Ionisation energy, electron affinity and band gap across films with (11-20) faces

The table lists the ionisation energy, electron affinity and band gap of 8 films with (11-20) faces, calculated with RPBE in VASP 6.6.1. All structures were relaxed with PBE before these calculations.

| crystal | crystal structure | film | ionisation energy (eV) | electron affinity (eV) | band gap (eV) |
|---|---|---|---|---|---|
| SiGe5(11-20) | P3m1 | 8.1 Å, H-capped | 4.5 | 3.359 | 1.1 |
| GeTe(11-20) | R3m | 8.4 Å | 4.6 | 3.937 | 0.7 |
| GaInSbAs(11-20) | R3m | 4.4 Å | 5.0 | 3.622 | 1.3 |
| AlGa2N3(11-20) | P3m1 | 4.8 Å | 5.3 | 3.941 | 1.3 |
| InBP2(11-20) | R3m | 3.7 Å | 5.3 | 4.070 | 1.2 |
| SrCaBr4(11-20) | R-3m | 10.4 Å | 5.9 | 2.022 | 3.9 |
| MgZnSeS(11-20) | P3m1 | 4.1 Å | 6.2 | 3.063 | 3.2 |
| Rb2SnF6(11-20) | P-3m1 | 9.3 Å | 8.0 | 3.022 | 5.0 |

Of all entries, InBP2(11-20) reaches the largest electron affinity (4.070 eV), while SrCaBr4(11-20) stays at the smallest (2.022 eV). A larger band gap tends to go with a smaller electron affinity. Compare AlGa2N3(11-20) with SiGe5(11-20): AlGa2N3(11-20) has the larger band gap (1.3 eV versus 1.1 eV) but the larger electron affinity (3.941 eV versus 3.359 eV).